Computed densities of crystals that contain tin

For 12 crystals that contain tin, the densities given here come from PBE calculations run in VASP. The mean atomic mass needs no calculation of the crystal and is derived from the formula alone.

| crystal | structure | density (g/cm³) | mean atomic mass (u) |
|---|---|---|---|
| Sn2AsSe | P4/mmm | 6.7 | 98 |
| CuSn2 | P-3m1 | 7.3 | 100 |
| Pt2SnSe3 | P6mm | 10.5 | 124 |
| Sn3O | Fm-3m | 7.2 | 93 |
| NbSnSe4 | P4mm | 4.4 | 88 |
| Si2SnB3 | P2 | 4.2 | 35 |
| SnSe5 | P-62m | 6.0 | 86 |
| Nb2SnB2O | P4/mmm | 5.4 | 57 |
| SnF3 | ReO3 type | 3.7 | 44 |
| MnSn2 | I4/mmm | 7.4 | 97 |
| Si3Sn | R3m | 3.5 | 51 |
| Sn3Se | I4mm | 7.0 | 109 |

Pt2SnSe3 has the highest density in the table (10.5 g/cm³), and Si3Sn has the lowest density (3.5 g/cm³). As a rule, though not strictly, densities and mean atomic masses rise together in this table. MnSn2 and Sn3Se go against this tendency: MnSn2 has the higher density (7.4 g/cm³ against 7.0 g/cm³), yet its mean atomic mass is lower (97 u against 109 u). More room per atom makes Sn3Se less dense than MnSn2 even though its atoms are heavier. The volumes per atom are 25.9 Å³ and 21.9 Å³, and density is the mean atomic mass divided by the volume per atom.